For 12 crystals of space group R-3, the density and volume per atom were computed with MACE-MPA-0, using MACE. The results are given in the table. The mean atomic mass in the table is not a result of the calculations. It follows directly from the formula.

<table>
<tr><th>crystal</th><th>density (g/cm³)</th><th>volume per atom (Å³)</th><th>mean atomic mass (u)</th></tr>
<tr><td>LaMg2TaO6</td><td>5.85</td><td>13.2</td><td>46.4</td></tr>
<tr><td>VAlO3</td><td>4.34</td><td>9.6</td><td>25.2</td></tr>
<tr><td>LiSbO3</td><td>4.99</td><td>11.8</td><td>35.3</td></tr>
<tr><td>Ge</td><td>5.58</td><td>21.6</td><td>72.6</td></tr>
<tr><td>CuHgC2O6</td><td>5.72</td><td>11.2</td><td>38.4</td></tr>
<tr><td>Ba2TaBiO6</td><td>7.74</td><td>16.3</td><td>76.1</td></tr>
<tr><td>La2MnZnO6</td><td>6.69</td><td>12.3</td><td>49.4</td></tr>
<tr><td>Fe5CuSe6</td><td>6.98</td><td>16.2</td><td>68.0</td></tr>
<tr><td>CdGeO3</td><td>6.55</td><td>11.8</td><td>46.6</td></tr>
<tr><td>La4Zr2SiO12</td><td>6.45</td><td>13.0</td><td>50.4</td></tr>
<tr><td>TiSnO3</td><td>4.41</td><td>16.1</td><td>42.9</td></tr>
<tr><td>La2MgMoO6</td><td>6.33</td><td>13.0</td><td>49.4</td></tr>
</table>

The density ranges from 4.34 g/cm³ for VAlO3 to 7.74 g/cm³ for Ba2TaBiO6. Crystals with a higher mean atomic mass mostly have a higher density as well, though this is a tendency and not a strict rule. Compare Ge with CdGeO3. Although Ge has the higher mean atomic mass (72.6 u versus 46.6 u), its density of 5.58 g/cm³ is lower than the 6.55 g/cm³ of CdGeO3. Density is mean atomic mass over volume per atom. For Ge the mean atomic mass is higher than for CdGeO3, but the volume per atom is larger too, 21.6 Å³ against 11.8 Å³, and this is what makes Ge the less dense crystal.

Whether all of these crystals can be made is not something these calculations show, and some of them exist only on paper.